Results for crystals of space group P3m1: calculated minimum optical phonon frequency, lattice parameter a and minimum direct gap

Calculations with PBE+D3(BJ) in CP2K provided the minimum optical phonon frequency, lattice parameter a and minimum direct gap of 17 crystals of space group P3m1, which are presented in the following table.

```
crystal    min. optical phonon at Γ (cm⁻¹)  a (Å)  minimum direct gap (eV)
GaAlN2                                 197  3.155                      2.8
Cd2TeSe                                 25  4.477                      0.2
LaAlTe3                                 30  4.385                      0.4
Al2AsP                                  86  3.923                      2.0
Al3AsP2                                 78  3.907                      2.4
AlB2SbP2                                97  3.586                      0.6
AlIn2As3                                32  4.222                      0.1
GaAlAs2                                 93  4.007                      0.7
LaInTe3                                 19  4.563                      0.6
CdPbS2                                  14  4.226                      1.9
Sn2SeS3                                 32  3.737                      1.1
AlGa2As3                               -50  4.027                      0.7
Zn2TeS                                  46  4.056                      0.2
GaInN2                                 132  3.384                      0.2
LaLuO3                                 101  3.772                      4.4
Cd2HgSeS2                               24  4.238                      0.2
Al2InAs3                                44  4.119                      0.8
```

An inverse relation between minimum optical phonon frequency and lattice parameter a is apparent. Crystals whose minimum optical phonon frequency is higher generally have a smaller lattice parameter a, though not in every case. An exception is LaAlTe3. Its minimum optical phonon frequency (30 cm⁻¹) is higher than that of AlGa2As3 (-50 cm⁻¹), yet its lattice parameter a, 4.385 Å, is larger than the 4.027 Å of AlGa2As3. The highest minimum optical phonon frequency in the table belongs to GaAlN2, with 197 cm⁻¹. At the other end of the range lies AlGa2As3, with -50 cm⁻¹. Where a phonon frequency in the table is listed as negative, it stands for an imaginary frequency, and the structure is accordingly not stable in this form.